**Table of mean nearest-neighbour distance, elastic constant C11 and bulk modulus for crystals of space group I4/mcm**

The values in the table are computed ones: the mean nearest-neighbour distance, elastic constant C11 and bulk modulus of 9 crystals of space group I4/mcm, from r2SCAN runs in the unnamed code.

```json
[
  {"crystal": "Hf2Co", "mean nearest-neighbour distance (Å)": 2.676, "C11 (GPa)": 197, "bulk modulus (GPa)": 141},
  {"crystal": "RuGe2", "mean nearest-neighbour distance (Å)": 2.547, "C11 (GPa)": 291, "bulk modulus (GPa)": 168},
  {"crystal": "Ta2Pt", "mean nearest-neighbour distance (Å)": 2.688, "C11 (GPa)": 394, "bulk modulus (GPa)": 251},
  {"crystal": "NaGaTe2", "mean nearest-neighbour distance (Å)": 2.845, "C11 (GPa)": 28, "bulk modulus (GPa)": 24},
  {"crystal": "Th2GaH4", "mean nearest-neighbour distance (Å)": 2.223, "C11 (GPa)": 194, "bulk modulus (GPa)": 104},
  {"crystal": "Ta2Ni", "mean nearest-neighbour distance (Å)": 2.557, "C11 (GPa)": 358, "bulk modulus (GPa)": 231},
  {"crystal": "CoMo2", "mean nearest-neighbour distance (Å)": 2.478, "C11 (GPa)": 431, "bulk modulus (GPa)": 280},
  {"crystal": "Th2AlH4", "mean nearest-neighbour distance (Å)": 2.213, "C11 (GPa)": 183, "bulk modulus (GPa)": 101},
  {"crystal": "CoGe2", "mean nearest-neighbour distance (Å)": 2.488, "C11 (GPa)": 312, "bulk modulus (GPa)": 151}
]
```

A higher bulk modulus is usually found in the crystals with a higher elastic constant C11, although not in every case. Compare CoGe2 with RuGe2. Although CoGe2 has a higher elastic constant C11 (312 GPa versus 291 GPa), its bulk modulus is lower (151 GPa versus 168 GPa). Among these crystals, NaGaTe2 has the lowest bulk modulus, 24 GPa, while CoMo2 has the highest bulk modulus, 280 GPa.